**Calculated surface energy and density of states near the Fermi level of films with (110) faces**

Using SIESTA, I obtained the surface energy and density of states near the Fermi level of 6 films with (110) faces at the PBEsol level. These calculated values are listed in the table.

```
crystal,crystal structure,film,surface energy (J/m²),DOS within 0.2 eV of the Fermi level (states/eV per atom)
LiMgSb(110),half-Heusler,15.6 Å,0.5,0.15
CoNiSi2(110),P4/mmm,7.8 Å,1.2,0.59
ScAlCdAg(110),F-43m,4.7 Å,1.2,0.71
FeNi(110),P4/mmm,14.0 Å,3.1,0.82
La2Co3(110),Cmce,6.4 Å,1.6,1.11
Ti(110),fcc,5.7 Å,2.3,1.83
```

The density of states near the Fermi level and the surface energy broadly go together in this table. A higher density of states near the Fermi level usually comes with a higher surface energy. An exception is La2Co3(110): its density of states near the Fermi level of 1.11 states/eV per atom is higher than that of FeNi(110) (0.82 states/eV per atom), but its surface energy is lower, 1.6 J/m² compared with 3.1 J/m². The surface energy ranges from 0.5 J/m² for LiMgSb(110) to 3.1 J/m² for FeNi(110).